Below are density and density of states near the Fermi level of 11 crystals that contain platinum. All values come from PBEsol calculations run in Quantum ESPRESSO 7.5.

| crystal | density (g/cm³) | DOS within 0.2 eV of the Fermi level (states/eV per atom) |
|---|---|---|
| Al4Pt (I4/m) | 6.66 | 0.38 |
| Al4Ni3Pt (P4/mmm) | 8.03 | 0.41 |
| CdPtTeSe (P4/mmm) | 9.85 | 0.40 |
| CrPtTe2 (P-3m1) | 9.88 | 0.65 |
| Ga3Pt (Pm-3n) | 10.82 | 0.39 |
| NbPtRu2 (Heusler) | 13.69 | 1.32 |
| YPt3B (R-3m) | 14.48 | 0.46 |
| FePt (CsCl type) | 15.27 | 1.40 |
| PtRuW6 (P4/mmm) | 18.98 | 0.91 |
| PtIrW6 (P4/mmm) | 20.18 | 0.84 |
| PtW (P4/mmm) | 20.86 | 0.72 |

Crystals with a higher density of states near the Fermi level mostly have a higher density. The comparison between NbPtRu2 and PtW breaks the pattern. The density of states near the Fermi level is 1.32 states/eV per atom for NbPtRu2 and 0.72 states/eV per atom for PtW, but the density of NbPtRu2, 13.69 g/cm³, is lower than the 20.86 g/cm³ found for PtW.